Here are work function, surface energy and mean nearest-neighbour distance for 9 films that contain nitrogen. The calculations used PBE and were carried out in the unnamed plane-wave code.

```
crystal          crystal structure   film  work function (eV)  surface energy (J/m²)  mean nearest-neighbour distance (Å)
YScInN3(100)                  Imm2  8.4 Å               3.801                   2.10                                 2.21
ZrHfN2(001)                   Pmmn  5.5 Å               3.515                   1.91                                 2.20
Ti4Al2CN(11-20)              P-3m1  6.1 Å               3.305                   2.28                                 2.20
ZrHf3N4(100)                  Imm2  7.9 Å               3.928                   2.46                                 2.17
Nb2CN(11-20)                  R-3m  9.5 Å               3.675                   2.55                                 2.11
Nb3CN2(11-20)                P-6m2  4.5 Å               3.824                   2.77                                 2.11
TaMoCN(11-20)                 P3m1  7.3 Å               3.856                   2.61                                 2.09
NbMoN2(11-20)                 P3m1  5.8 Å               3.819                   2.39                                 2.07
Ti3WCN(010)                   Imm2  4.3 Å               3.485                   1.87                                 2.06
```

The surface energy ranges from 1.87 J/m² for Ti3WCN(010) to 2.77 J/m² for Nb3CN2(11-20). Crystals with a higher surface energy mostly have a larger work function as well.

Compare Ti4Al2CN(11-20) with ZrHfN2(001). The surface energy of Ti4Al2CN(11-20), 2.28 J/m², is higher than the 1.91 J/m² of ZrHfN2(001). The work function of Ti4Al2CN(11-20), 3.305 eV, is smaller than the 3.515 eV of ZrHfN2(001). This goes against the tendency. The 3 crystals that contain niobium have a mean surface energy of 2.57 J/m². The others have a mean of 2.21 J/m².